Below are mean nearest-neighbour distance, elastic constant C33 and elastic constant C12 for 12 crystals of two elements. The values come from PET-OMat-S calculations run in UPET. The mean atomic mass is not a calculated result. It follows from the formula.

```
crystal  structure  mean nearest-neighbour distance (Å)  C33 (GPa)  C12 (GPa)  mean atomic mass (u)
Ta6Al7        R-3m                                2.653        292      90.71                  98.0
Ta5Mo3         R32                                2.671        278     152.89                 149.1
TaNb3       P4/mmm                                2.873        224     147.86                 114.9
TiCu       WC type                                2.708        200     151.80                  55.7
Si11Ge          R3                                2.366        189      50.09                  31.8
HfAl3       I4/mmm                                2.830        175      69.79                  64.9
SiGe2         P3m1                                2.435        148      34.91                  57.8
HgPd        P4/mmm                                2.894        137      88.06                 153.5
In5Cu2      I4/mmm                                2.943         69      50.55                 100.2
Cd7Ge       P4/mmm                                3.145         58      28.09                 107.4
MnHg3       P4/mmm                                3.120         51      54.12                 164.2
NaIn2       P6/mmm                                3.153         28      17.96                  84.2
```

As a rule, where the elastic constant C33 is higher, the elastic constant C12 is higher too. Si11Ge and HgPd go against this. Si11Ge has the higher elastic constant C33 (189 GPa against 137 GPa), yet its elastic constant C12 is lower: 50.09 GPa against 88.06 GPa.